The table below lists the band gap, static permittivity and mean nearest-neighbour distance of 12 crystals that contain nitrogen, which we calculate with r2SCAN in the unnamed code. The mean atomic mass in the table is not a result of the calculations but follows from the formula.

```
crystal,band gap (eV),static relative permittivity,mean nearest-neighbour distance (Å),mean atomic mass (u)
CuCSN (R3m),2.383,5.3,1.47,30.4
AlN (rock salt),5.522,17.9,2.02,20.5
Si3Ge3N8 (Cc),3.881,8.4,1.75,29.6
Si6GeSn5N16 (P1),2.173,10.8,1.79,37.8
Si3Sn3N8 (Cc),1.890,12.0,1.80,39.5
Si3GeSn2N8 (Cc),2.474,10.0,1.78,36.2
Si2N2O (Cmc2_1),5.611,5.9,1.66,20.0
ZrSi3Ge2N8 (Cc),3.463,9.4,1.77,30.9
GaN (wurtzite),2.351,9.9,1.95,41.9
Si3Ge2SnN8 (Cc),3.299,9.1,1.77,32.9
HfSi3Ge2N8 (Cc),3.545,9.2,1.77,37.1
Sc2AlGaN4 (I-4),3.196,11.1,1.96,30.3
```

The static permittivity is highest for AlN, at 17.9, and lowest for CuCSN, at 5.3. The table shows a general tendency for the static permittivity to increase along with the mean nearest-neighbour distance, although not in every case. GaN and Si6GeSn5N16 go against this tendency: GaN has the larger mean nearest-neighbour distance (1.95 Å against 1.79 Å), yet its static permittivity is lower (9.9 against 10.8).

The calculations do not establish that all of these crystals can be made. Several of them exist only in theory.